### The transverse speed of sound, elastic constant C13 and mean nearest-neighbour distance of crystals that contain aluminium

The table below lists the calculated transverse speed of sound, elastic constant C13 and mean nearest-neighbour distance of 7 crystals that contain aluminium. All values were obtained with PBE in CP2K 2026.2.

| crystal | transverse speed of sound (km/s) | C13 (GPa) | mean nearest-neighbour distance (Å) |
|---|---|---|---|
| Al2Ru (I4/mmm) | 4.460 | 108.4 | 2.606 |
| Al2Fe (I4/mmm) | 4.855 | 105.2 | 2.494 |
| AlInAs2 (P-4m2) | 2.652 | 42.7 | 2.546 |
| AlAs (wurtzite) | 3.310 | 30.1 | 2.481 |
| Al4Sb3As (R3m) | 2.818 | 26.2 | 2.617 |
| GaAlSb2 (R3m) | 2.519 | 22.0 | 2.699 |
| InAlSb2 (P3m1) | 2.214 | 19.5 | 2.759 |

There is a general tendency for the transverse speed of sound to be higher where the elastic constant C13 is higher. The tendency does not hold everywhere. For Al2Ru, the elastic constant C13 is 108.4 GPa, above the 105.2 GPa of Al2Fe, but the transverse speed of sound of Al2Ru, 4.460 km/s, is lower than that of Al2Fe, 4.855 km/s. Among these crystals, Al2Ru has the highest elastic constant C13, at 108.4 GPa, and InAlSb2 the lowest, at 19.5 GPa.